The lattice parameter a and formation energy in this table belong to 17 crystals of space group P-4m2 that contain bismuth and result from calculations with PBE in VASP 6.6.1. The mean atomic mass is not a result of the calculations. It follows directly from the formula.

```
crystal	mean atomic mass (u)	a (Å)	formation energy (eV/atom)
DyLuPt2Bi2	190.9	4.75	-0.982
Tl6BiSb5	170.3	4.83	0.147
Dy4Ni3Bi8	166.5	4.53	-0.477
Tb4Ni3Bi8	165.6	4.53	-0.489
Ho4Mn3Bi6Sb2	154.8	4.45	-0.328
Ba3Sr2Bi3	151.8	5.04	-0.655
In4BiSb3	129.2	4.75	-0.081
In6BiSb5	125.6	4.72	-0.100
Ga6BiSb5	103.0	4.42	-0.130
Al2BiSb	96.2	4.48	-0.045
Al2Ga4Bi3P3	87.7	4.20	-0.112
Ga6BiSbAs4	87.4	4.21	-0.215
Al6BiSb5	81.6	4.43	-0.125
TaBiO4	75.7	3.61	-1.972
BiSbO4	65.8	3.69	-1.057
NbBiO4	61.0	3.61	-1.889
BiAsO4	58.0	3.64	-0.721
```

In general, a higher mean atomic mass goes with a larger lattice parameter a in this table. Dy4Ni3Bi8 does not fit this tendency: its mean atomic mass is higher than that of Ba3Sr2Bi3 (166.5 u against 151.8 u), yet its lattice parameter a is smaller, 4.53 Å against 5.04 Å. Tb4Ni3Bi8 and In4BiSb3 also break the trend: Tb4Ni3Bi8 has the higher mean atomic mass (165.6 u against 129.2 u), yet its lattice parameter a is smaller (4.53 Å against 4.75 Å).